### Crystals that contain magnesium: minimum direct gap and effective electron mass

The table below lists the minimum direct gap and effective electron mass of 6 crystals that contain magnesium, calculated with revPBE+D3(BJ) in CP2K. All calculations start from structures that had already been relaxed with PBEsol.

| crystal | minimum direct gap (eV) | electron mass (mₑ) |
|---|---|---|
| MgCd3Se2S2 (Amm2) | 1.3 | 0.14 |
| Lu2MgO4 (I4/mmm) | 3.6 | 0.36 |
| Mg3H2Cl4 (I4/mmm) | 3.9 | 0.38 |
| MgSiO3 (C2/m) | 4.5 | 0.39 |
| KNaMgF4 (I4mm) | 6.7 | 0.57 |
| Sr3MgHF7 (Amm2) | 5.0 | 1.40 |

In general, where the minimum direct gap is larger, the effective electron mass is larger too, with some exceptions. It does not hold for KNaMgF4 and Sr3MgHF7. Here the crystal with the larger minimum direct gap, KNaMgF4 (6.7 eV against 5.0 eV), is also the one whose effective electron mass is smaller (0.57 mₑ against 1.40 mₑ). The largest minimum direct gap belongs to KNaMgF4, and the smallest to MgCd3Se2S2.